**Density of states near the Fermi level, density and mean nearest-neighbour distance of crystals of the Cu3Au type**

Using SIESTA 5.4.2 and optB88-vdW, the density of states near the Fermi level, density and mean nearest-neighbour distance were calculated for 10 crystals of the Cu3Au type, as listed in the table below.

| crystal | DOS within 0.2 eV of the Fermi level (states/eV per atom) | density (g/cm³) | mean nearest-neighbour distance (Å) |
|---|---|---|---|
| MgAg3 | 0.3 | 8.08 | 2.9349 |
| Pt3Pb | 0.3 | 18.41 | 2.9346 |
| ZrAl3 | 0.5 | 4.05 | 2.9230 |
| CoAg3 | 1.4 | 9.73 | 2.8470 |
| HfIr3 | 0.7 | 20.05 | 2.8069 |
| TiZn3 | 0.8 | 6.83 | 2.7579 |
| FePd3 | 0.9 | 10.60 | 2.7488 |
| NiMo3 | 0.8 | 9.90 | 2.7388 |
| FeNi3 | 0.8 | 8.68 | 2.5035 |
| FeCo3 | 1.1 | 8.75 | 2.4994 |

A higher density of states near the Fermi level tends to come with a smaller mean nearest-neighbour distance in this table. CoAg3 and NiMo3 go against this: CoAg3 has a density of states near the Fermi level of 1.4 states/eV per atom and NiMo3 one of 0.8 states/eV per atom, but the mean nearest-neighbour distance is 2.8470 Å for CoAg3 and 2.7388 Å for NiMo3, so that of CoAg3 is larger. Likewise, FePd3 does not follow the pattern relative to FeNi3. Its density of states near the Fermi level is higher (0.9 states/eV per atom, compared with 0.8 states/eV per atom for FeNi3), and yet its mean nearest-neighbour distance of 2.7488 Å is larger than the value of 2.5035 Å for FeNi3.